**Calculated mean nearest-neighbour distance and surface energy for films with (010) faces that contain nitrogen**

This entry holds the mean nearest-neighbour distance and surface energy of 14 films with (010) faces that contain nitrogen, as calculated with PET-OMAD-S in UPET 0.3.1.

```
crystal          crystal structure    film  mean nearest-neighbour distance (Å)  surface energy (J/m²)
Ti2CN(010)                    Pmmn   6.4 Å                                2.077                  1.761
ZrHfN2(010)                   C2/m   6.5 Å                                2.131                  2.842
AlGaIn2N4(010)                  Cm   6.7 Å                                1.923                  1.580
ZrTiN(010)                    Cmmm   3.8 Å                                2.097                  2.320
Al3InN4(010)                    Cm   8.0 Å                                1.880                  1.891
Ta2WCN2(010)                  Amm2  13.8 Å                                2.024                  3.265
TaNbN2(010)                 Pmc2_1  17.2 Å                                2.026                  1.132
Ta2NbCN2(010)                 Amm2  13.7 Å                                2.065                  3.233
Nb4CN(010)                  P2_1/m   4.7 Å                                2.063                  2.812
KSeCN(010)                    Pbcm  13.4 Å                                1.757                  0.167
CaMgC2N4(010)                 C2/m   3.4 Å                                1.462                  0.472
Si2GeN4(010)                P2_1/m   4.5 Å                                1.697                  2.660
Nb2CN(010)                    Pmmn   6.6 Å                                2.143                  1.337
Zr2Ti2NbN5(010)               Immm   4.4 Å                                2.118                  1.245
```

- The highest surface energy in the table belongs to Ta2WCN2(010) (3.265 J/m²), the lowest to KSeCN(010) (0.167 J/m²).
- In this table I see no clear relation between mean nearest-neighbour distance and surface energy.
- Ti2CN(010) and Ta2NbCN2(010) are almost equal in mean nearest-neighbour distance, at 2.077 Å and 2.065 Å, but clearly apart in surface energy, at 1.761 J/m² and 3.233 J/m².